Band gap and surface energy calculated for films with (11-20) faces

Using the unnamed code, the band gap and surface energy of the 17 films with (11-20) faces collected in this table were computed with r2SCAN+D3(BJ).

```json
[
  {"crystal": "VSi2(11-20)", "crystal structure": "P6_222", "film": "7.5 Å", "band gap (eV)": 0.00, "surface energy (J/m²)": 2.82},
  {"crystal": "AlN(11-20)", "crystal structure": "P6_3/mmc", "film": "8.3 Å", "band gap (eV)": 2.60, "surface energy (J/m²)": 2.52},
  {"crystal": "ScAlO3(11-20)", "crystal structure": "R3c", "film": "7.7 Å", "band gap (eV)": 4.33, "surface energy (J/m²)": 1.95},
  {"crystal": "MgGeN2(11-20)", "crystal structure": "P3m1", "film": "4.9 Å", "band gap (eV)": 1.22, "surface energy (J/m²)": 1.65},
  {"crystal": "ZnSiN2(11-20)", "crystal structure": "P3m1", "film": "7.7 Å", "band gap (eV)": 1.43, "surface energy (J/m²)": 1.49},
  {"crystal": "Ag(11-20)", "crystal structure": "P6_3/mmc", "film": "8.6 Å", "band gap (eV)": 0.00, "surface energy (J/m²)": 1.39},
  {"crystal": "CuScO2(11-20)", "crystal structure": "P6_3/mmc", "film": "6.5 Å", "band gap (eV)": 2.52, "surface energy (J/m²)": 1.36},
  {"crystal": "InBiO3(11-20)", "crystal structure": "R3c", "film": "8.8 Å", "band gap (eV)": 2.55, "surface energy (J/m²)": 1.26},
  {"crystal": "GaInP2(11-20)", "crystal structure": "P3m1", "film": "8.0 Å", "band gap (eV)": 1.95, "surface energy (J/m²)": 0.78},
  {"crystal": "Sr2N(11-20)", "crystal structure": "R-3m", "film": "9.5 Å", "band gap (eV)": 0.00, "surface energy (J/m²)": 0.78},
  {"crystal": "LiCuS(11-20)", "crystal structure": "P6_3/mmc", "film": "7.8 Å", "band gap (eV)": 2.55, "surface energy (J/m²)": 0.77},
  {"crystal": "Al2SbP(11-20)", "crystal structure": "R3m", "film": "14.4 Å", "band gap (eV)": 0.65, "surface energy (J/m²)": 0.77},
  {"crystal": "KYS2(11-20)", "crystal structure": "R-3m", "film": "4.1 Å", "band gap (eV)": 3.56, "surface energy (J/m²)": 0.71},
  {"crystal": "RbSrCO3F(11-20)", "crystal structure": "P-6m2", "film": "13.2 Å", "band gap (eV)": 4.31, "surface energy (J/m²)": 0.60},
  {"crystal": "GaHgSbTe(11-20)", "crystal structure": "R3m", "film": "6.6 Å", "band gap (eV)": 0.51, "surface energy (J/m²)": 0.44},
  {"crystal": "KClO3(11-20)", "crystal structure": "R3m", "film": "11.4 Å", "band gap (eV)": 5.73, "surface energy (J/m²)": 0.27},
  {"crystal": "NaAuSe(11-20)", "crystal structure": "P6_3/mmc", "film": "8.8 Å", "band gap (eV)": 2.31, "surface energy (J/m²)": 0.26}
]
```

For these entries, knowing the surface energy does not allow the band gap to be judged in any clear way. A similar surface energy does not guarantee a similar band gap: Sr2N(11-20) and LiCuS(11-20) have 0.78 J/m² and 0.77 J/m², respectively, but 0.00 eV and 2.55 eV.